### Calculated Poisson's ratio, maximum zone-centre phonon frequency without LO shift, volume per atom and minimum optical phonon frequency for crystals that contain silicon

The table below lists the calculated Poisson's ratio, maximum zone-centre phonon frequency without LO shift, volume per atom and minimum optical phonon frequency of 16 crystals that contain silicon. All values were obtained with PET-OMat-S in UPET.

| crystal | Poisson's ratio | max. phonon at Γ, no LO shift (cm⁻¹) | volume per atom (Å³) | min. optical phonon at Γ (cm⁻¹) |
|---|---|---|---|---|
| NiPd3Pt2Si3 (Pm) | 0.3861 | 399 | 14.2 | 53.1 |
| NbCoSi2 (P4/mmm) | 0.3710 | 390 | 13.4 | -109.6 |
| Co2NiRuSi8 (C2/m) | 0.3608 | 364 | 13.6 | 90.4 |
| NiRu3Si8 (Pm-3m) | 0.3565 | 364 | 14.8 | 86.0 |
| Ti5Nb2NiSi8 (Pm) | 0.3300 | 440 | 14.9 | 57.7 |
| Si3P4 (P6_3/m) | 0.3213 | 520 | 21.8 | -113.5 |
| Pt2Ir2Si3Ge (Pm) | 0.3171 | 406 | 15.3 | 54.8 |
| CoPt2IrSi4 (Pm) | 0.3007 | 451 | 14.3 | 72.8 |
| ZrNbSiB (R3m) | 0.2942 | 528 | 15.7 | 170.2 |
| VSi2BiO8 (I-4m2) | 0.2917 | 1014 | 11.4 | 121.5 |
| HfTi2MoSi4 (Pm) | 0.2645 | 442 | 15.2 | 138.5 |
| VAlSiC (R3m) | 0.2634 | 657 | 12.0 | 173.4 |
| Hf2SiGeO8 (Cmm2) | 0.2603 | 816 | 10.7 | 76.8 |
| Mo2SiGe3 (Pm) | 0.2421 | 369 | 15.6 | 103.2 |
| Si7Ge8C (Cm) | 0.2236 | 652 | 20.4 | 62.4 |
| Si3Ge3N8 (R-3m) | 0.1859 | 854 | 9.3 | 144.0 |

Among these crystals, NiPd3Pt2Si3 has the highest Poisson's ratio, at 0.3861, and Si3Ge3N8 the lowest, at 0.1859. As a rule, though not without exceptions, the Poisson's ratio falls as the maximum zone-centre phonon frequency without LO shift rises.

One departure from the rule concerns Si3P4 and Mo2SiGe3. Although Si3P4 has the higher maximum zone-centre phonon frequency without LO shift (520 cm⁻¹, compared with 369 cm⁻¹), its Poisson's ratio of 0.3213 is higher than the 0.2421 of Mo2SiGe3. Also at odds with the trend are VSi2BiO8 and Si7Ge8C. The maximum zone-centre phonon frequency without LO shift of VSi2BiO8, 1014 cm⁻¹, is higher than that of Si7Ge8C, 652 cm⁻¹, whereas the Poisson's ratio of VSi2BiO8, 0.2917, is higher than the 0.2236 found for Si7Ge8C. For the 4 members of the table that contain nickel, the mean Poisson's ratio comes to 0.3584. The other crystals reach a mean of 0.2780. A close match in maximum zone-centre phonon frequency without LO shift does not guarantee a close match in Poisson's ratio. Co2NiRuSi8 and Mo2SiGe3 lie at 364 cm⁻¹ and 369 cm⁻¹ in the one, yet at 0.3608 and 0.2421 in the other. In the table of phonon frequencies, a negative value stands for an imaginary frequency. Its presence means that the structure is not stable in this form.